## A table of formation energy and mean nearest-neighbour distance for crystals of space group Pa-3

The following table collects formation energy and mean nearest-neighbour distance for 9 crystals of space group Pa-3. These are calculated values, obtained with MACE-MPA-0 using MACE.

| crystal | formation energy (eV/atom) | mean nearest-neighbour distance (Å) |
|---|---|---|
| CoSb2 | -0.07 | 2.57 |
| PtSe2 | -0.22 | 2.57 |
| IrSe2 | -0.32 | 2.51 |
| NiP2 | -0.36 | 2.23 |
| RuSe2 | -0.43 | 2.50 |
| VS2 | -0.66 | 2.40 |
| PtP2 | -0.70 | 2.27 |
| PbO2 | -0.95 | 2.23 |
| HfS2O6 | -2.09 | 1.61 |

If we compare the mean nearest-neighbour distance with the formation energy, we see a general tendency for a larger mean nearest-neighbour distance to come with a higher formation energy. We should not read too much into this tendency. For VS2 the mean nearest-neighbour distance is 2.40 Å and for NiP2 it is 2.23 Å, so VS2 has the larger mean nearest-neighbour distance. Its formation energy, however, is lower, at -0.66 eV/atom against -0.36 eV/atom. The formation energy ranges from -2.09 eV/atom for HfS2O6 to -0.07 eV/atom for CoSb2.